**Point defects in crystals that contain germanium compared by change in volume per atom and distance to the site's neighbours**

The table below lists 9 point defects in crystals that contain germanium with their change in volume per atom and distance to the site's neighbours, all calculated with GFN1-xTB in tblite.

```
crystal,crystal structure,defect,change in volume (%),mean distance to neighbours (Å)
Si2GeSn,Pmm2,"12.5% B, +1.5% biaxial strain in the (001) plane",-3.47,2.1925
SiGe3,R-3m,"B-doped, cell of 32 atoms",-2.76,2.2328
Ge7Sn,I-42m,"As-doped, cell of 32 atoms",-1.03,2.5829
SiGe5,Cm,"11.1% Ga, +1.5% biaxial strain in the (11-20) plane",0.15,2.5455
Si5Ge7Sn2,R3m,"Al-doped, cell of 42 atoms",0.23,2.5000
Si5Ge8Sn3,Pmm2,"Sb-doped, cell of 32 atoms",1.36,2.6546
Ge,I4_1/amd,"12.5% As, +0.5% biaxial strain in the (001) plane",1.37,2.5844
Si5Ge3,Cmm2,10% Ga,1.96,2.5106
SiGe6Sn5,P3m1,16.7% Sb,2.51,2.7512
```

For the change in volume per atom, the range runs from -3.47 % for Si2GeSn with 12.5% B up to 2.51 % for SiGe6Sn5 with 16.7% Sb. On the whole, the change in volume per atom goes up with the distance to the site's neighbours: where the distance to the site's neighbours is larger, the change in volume per atom is mostly larger too.

One exception is As-doped Ge7Sn compared with Al-doped Si5Ge7Sn2: As-doped Ge7Sn has the larger distance to the site's neighbours of the two (2.5829 Å against 2.5000 Å), yet its change in volume per atom is smaller (-1.03 % against 0.23 %). Likewise, Sb-doped Si5Ge8Sn3 has a larger distance to the site's neighbours than Si5Ge3 with 10% Ga (2.6546 Å vs. 2.5106 Å) but a change in volume per atom that is smaller (1.36 % vs. 1.96 %). The distance to the site's neighbours barely differs between As-doped Ge7Sn (2.5829 Å) and Ge with 12.5% As (2.5844 Å), yet the change in volume per atom is -1.03 % for the first and 1.37 % for the second.